### Crystals of space group C2/m that contain bismuth: lattice parameter c, density and lattice parameter b

The table lists the lattice parameter c, density and lattice parameter b of 8 crystals of space group C2/m that contain bismuth. All values were calculated with PBEsol in CP2K 2026.2.

| crystal | c (Å) | density (g/cm³) | b (Å) |
|---|---|---|---|
| Bi4AsBrO4 | 8.058 | 8.96 | 3.93 |
| Bi3Sb4I3 | 7.581 | 6.94 | 4.11 |
| BaBiO3 | 6.278 | 7.66 | 6.20 |
| Ba2TaBiO6 | 6.133 | 7.95 | 6.05 |
| Sr2TaBiO6 | 5.991 | 7.39 | 5.92 |
| Ca2TaBiO6 | 5.784 | 6.72 | 5.84 |
| NaTi2BiO6 | 5.689 | 4.55 | 5.41 |
| In2Ni3Bi2 | 5.400 | 10.16 | 4.20 |

The lattice parameter b and the lattice parameter c show no clear relation in this table. Going down the group, the lattice parameter c grows step by step: Ca2TaBiO6 5.784 Å, Sr2TaBiO6 5.991 Å, Ba2TaBiO6 6.133 Å.